Here are the minimum direct gaps I calculated for 6 crystals of three elements, using HLE16 as implemented in VASP. The crystal structures themselves had been relaxed beforehand with r2SCAN. The column with the mean atomic mass needs no calculation, as it is fixed by the formula.

```
crystal  structure  minimum direct gap (eV)  mean atomic mass (u)
Mg3ZnS4      P-43m                    4.469                 33.32
ScIn3O6         R3                    3.299                 48.54
Mg2TeS       I-42d                    3.572                 52.07
GaAgO2        R-3m                    2.562                 52.40
LaAgO2        R-3m                    2.643                 69.69
AlAgTe2      I-42d                    1.886                 97.51
```

The minimum direct gap tends to move opposite to the mean atomic mass, in the sense that crystals whose mean atomic mass is higher mostly have a smaller minimum direct gap. Not every pair fits, though. Mg2TeS has a mean atomic mass of 52.07 u and ScIn3O6 one of 48.54 u, so Mg2TeS is the one with the higher mean atomic mass, and still its minimum direct gap of 3.572 eV is larger than the 3.299 eV of ScIn3O6. Mg3ZnS4 comes out with the largest minimum direct gap in the table (4.469 eV), and AlAgTe2 with the smallest minimum direct gap (1.886 eV).